Table of elastic constant C13, mean nearest-neighbour distance and longitudinal speed of sound for crystals that contain zinc

For 9 crystals that contain zinc, we calculated the elastic constant C13, mean nearest-neighbour distance and longitudinal speed of sound with PET-OMat-S+D3(BJ), using UPET. The results are collected in the table below. Unlike the other columns, the mean atomic mass is simply worked out from the formula.

```
crystal             C13 (GPa)  mean atomic mass (u)  mean nearest-neighbour distance (Å)  longitudinal speed of sound (km/s)
Mg3ZnO4 (R-3m)          84.12                 25.29                               2.1094                                8.30
Zn3CdTe2Se2 (P3m1)      32.57                 90.21                               2.5478                                3.64
Zn2SeS (P-4m2)          56.68                 60.45                               2.3697                                4.81
ZnCdSe2 (R3m)           37.67                 83.93                               2.5033                                3.84
CsZnP (P-6m2)            8.58                 76.42                               2.8175                                3.76
Zn2TeSe (P3m1)          30.31                 84.33                               2.5024                                3.88
Mg3Zn3Te5S (P3m1)       27.85                 78.26                               2.6056                                3.84
Zn2TeS (P3m1)           33.64                 72.60                               2.4133                                4.19
Zn6TeS5 (P31m)          40.14                 56.68                               2.3534                                4.89
```

In most cases, the crystal with the larger mean nearest-neighbour distance has the lower longitudinal speed of sound. An example that does not fit is CsZnP, whose mean nearest-neighbour distance (2.8175 Å) is larger than that of Zn3CdTe2Se2 (2.5478 Å), although its longitudinal speed of sound (3.76 km/s) is higher than that of Zn3CdTe2Se2 (3.64 km/s). Mg3ZnO4 has the highest longitudinal speed of sound in the table, 8.30 km/s, and Zn3CdTe2Se2 the lowest, 3.64 km/s.